**Computed volume per atom, elastic constant C11, elastic constant C13 and minimum optical phonon frequency for crystals that contain tin**

In this section I turn to 9 crystals that contain tin. Their volume per atom, elastic constant C11, elastic constant C13 and minimum optical phonon frequency, as listed below, come from calculations with LDA that I carried out in SIESTA.

\begin{tabular}{lrrrr}
\hline
crystal & volume per atom (Å³) & C11 (GPa) & C13 (GPa) & min. optical phonon at Γ (cm⁻¹) \\
\hline
HfSnSe3S (P3m1) & 23.08 & 130 & 19.17 & 28.2 \\
WSnSe4 (P-6m2) & 22.06 & 122 & 29.88 & 25.4 \\
Si5Sn (P3m1) & 21.93 & 143 & 40.91 & 65.8 \\
SnS (WC type) & 23.17 & 58 & 49.59 & -84.9 \\
Cd2Sn2Se3S (R3m) & 23.52 & 107 & 54.64 & 55.5 \\
ZnSnO2 (I4mm) & 15.68 & 128 & 57.74 & 158.1 \\
LiAgSnN2 (P-4m2) & 13.54 & 200 & 64.21 & 41.8 \\
Au3Sn (P-6m2) & 18.30 & 188 & 123.47 & 33.0 \\
SnO2 (P4\_2/mnm) & 12.19 & 210 & 145.59 & 84.2 \\
\hline
\end{tabular}

Of the crystals in the table, SnO2 has the highest elastic constant C11, 210 GPa, and SnS the lowest, 58 GPa. By and large, volume per atom and elastic constant C11 run against each other in this table.

Consider Si5Sn and ZnSnO2. The volume per atom is 21.93 Å³ for Si5Sn and 15.68 Å³ for ZnSnO2, so Si5Sn has the larger volume per atom. Its elastic constant C11, however, is higher: 143 GPa, as against 128 GPa. The volume per atom hardly distinguishes HfSnSe3S from SnS, being 23.08 Å³ and 23.17 Å³ respectively. Their elastic constant C11 does: 130 GPa for HfSnSe3S, 58 GPa for SnS.

The phonon frequencies in the table include negative values where the computed frequency is imaginary. I read each of these as a sign that the structure is not stable in this form. These results do not tell us which of the crystals can be made in practice. Several of them exist only as calculated structures.